## Computed mean nearest-neighbour distance, formation energy and density for a set of crystals of space group C2/m that contain antimony

For 12 crystals of space group C2/m that contain antimony, the mean nearest-neighbour distance, formation energy and density were calculated with PBE, using Quantum ESPRESSO 7.5, and are listed below. The mean atomic mass is taken from the formula, not calculated.

| crystal | mean nearest-neighbour distance (Å) | formation energy (eV/atom) | density (g/cm³) | mean atomic mass (u) |
|---|---|---|---|---|
| Li3Ti2SbO6 | 2.06 | -2.074 | 4.29 | 28 |
| Zr2Si3Sb | 2.62 | -0.524 | 5.78 | 65 |
| Li3V2SbO6 | 2.05 | -1.847 | 4.50 | 28 |
| Sr4NbSbO8 | 2.19 | -2.471 | 5.09 | 50 |
| Y4NbBi2SbO14 | 2.13 | -2.550 | 6.47 | 55 |
| Li3SbAs2O6 | 2.04 | -1.212 | 4.45 | 32 |
| Ga2Pt3Sb2 | 2.60 | -0.479 | 11.22 | 138 |
| GaIn5Sb6 | 2.99 | 0.022 | 6.75 | 115 |
| Sb4PClO4 | 2.28 | -0.838 | 5.68 | 62 |
| Bi4SbBrO4 | 2.52 | -0.838 | 8.77 | 110 |
| Li3Co2SbO6 | 2.06 | -1.417 | 5.04 | 30 |
| Ga2Ni3Sb2 | 2.45 | -0.235 | 7.67 | 80 |

Ga2Pt3Sb2 shows the highest density in the table, 11.22 g/cm³. The lowest density, 4.29 g/cm³, belongs to Li3Ti2SbO6. In most cases, a higher density goes with a higher mean atomic mass. The tendency does not hold for Li3V2SbO6 compared with Li3SbAs2O6. Although the density of Li3V2SbO6 is higher, at 4.50 g/cm³ against 4.45 g/cm³, its mean atomic mass of 28 u is lower than the 32 u of Li3SbAs2O6. Density is the mean atomic mass divided by the volume per atom. With the mass in u and the volume in Å³, multiplying by 1.6605 gives g/cm³. The mean density is 8.55 g/cm³ among the 3 crystals that contain gallium and 5.56 g/cm³ among the others. PBE tends to overestimate volumes slightly. The resulting densities are therefore slightly underestimated.